For 13 crystals of space group C2/m, the table gives minimum direct gap, density and mean nearest-neighbour distance. Everything in it was computed with optB88-vdW in CP2K.

```
crystal   minimum direct gap (eV)  density (g/cm³)  mean nearest-neighbour distance (Å)
SnPS3                        1.22            3.155                                2.220
SnPO3                        1.94            3.949                                1.710
NaCuO2                       1.06            4.138                                1.997
SnPSe3                       0.50            4.359                                2.405
GaSe                         1.19            4.720                                2.512
AuBiCl4                      0.95            5.241                                2.736
RbAuI3                       0.47            5.328                                2.908
LaCO                         2.96            5.335                                2.030
ZrPtS4                       0.74            5.466                                2.472
Sc5In2N7                     1.00            5.490                                2.241
PtSnS4                       1.25            5.700                                2.455
Pt3SnS8                      1.06            6.592                                2.437
MoPb2O5                      2.95            6.741                                2.003
```

The density ranges from 3.155 g/cm³ for SnPS3 up to 6.741 g/cm³ for MoPb2O5. The density and the mean nearest-neighbour distance don't appear to be related in any obvious way here. The mean density is 3.821 g/cm³ among the 3 crystals that contain phosphorus and 5.475 g/cm³ among the remaining ones.